Using the unnamed code with PBEsol, the density and lattice parameter a were computed for 12 crystals of space group Pm-3. The table below summarises the results. The column of mean atomic mass followed from the formula alone and was not part of the calculated results.

| crystal | density (g/cm³) | mean atomic mass (u) | a (Å) |
|---|---|---|---|
| V6SiSn | 6.88 | 56.6 | 4.779 |
| CoAgMo6 | 10.40 | 92.8 | 4.912 |
| NbW7 | 17.71 | 172.5 | 5.058 |
| PtRhMo6 | 12.02 | 109.2 | 4.942 |
| V6GeSn | 7.44 | 62.1 | 4.805 |
| Nb6BiSb | 10.06 | 111.0 | 5.274 |
| Ti6AlNi | 5.07 | 46.6 | 4.961 |
| Nb6AlGa | 8.04 | 81.8 | 5.132 |
| RhIrMo6 | 12.04 | 108.9 | 4.933 |
| Nb6AlAu | 9.44 | 97.7 | 5.161 |
| Ta6RhIr | 17.17 | 172.6 | 5.112 |
| V6SnPb | 8.76 | 78.9 | 4.929 |

Of the crystals in the table, NbW7 had the highest density, at 17.71 g/cm³, and Ti6AlNi the lowest, at 5.07 g/cm³. Crystals with a higher mean atomic mass tended to have a higher density as well. This tendency did not hold for Nb6BiSb and RhIrMo6. Although Nb6BiSb had the higher mean atomic mass (111.0 u against 108.9 u), its density of 10.06 g/cm³ was lower than the 12.04 g/cm³ of RhIrMo6. The lower density of Nb6BiSb compared with RhIrMo6 came from packing, not mass. Its atoms took up more room (18.33 Å³ against 15.01 Å³), while their mean mass was in fact the higher. A mean density of 13.74 g/cm³ was found for the 3 crystals that contain rhodium, against 9.31 g/cm³ for the rest.